Calculated volume per atom and band gap of crystals of space group Fm-3m that contain chlorine

We computed the volume per atom and band gap of 6 crystals of space group Fm-3m that contain chlorine with r2SCAN in GPAW. The values are listed below.

| crystal | volume per atom (Å³) | band gap (eV) |
|---|---|---|
| Rb2SeCl6 | 28.2 | 2.644 |
| Rb2GaAuCl6 | 26.2 | 0.000 |
| K2TaCl6 | 26.4 | 0.000 |
| K2GaAuCl6 | 25.8 | 0.000 |
| Cs2PbClF6 | 22.9 | 0.000 |
| Cs2GaAuCl6 | 27.1 | 0.000 |

In most cases, a larger band gap goes together with a larger volume per atom.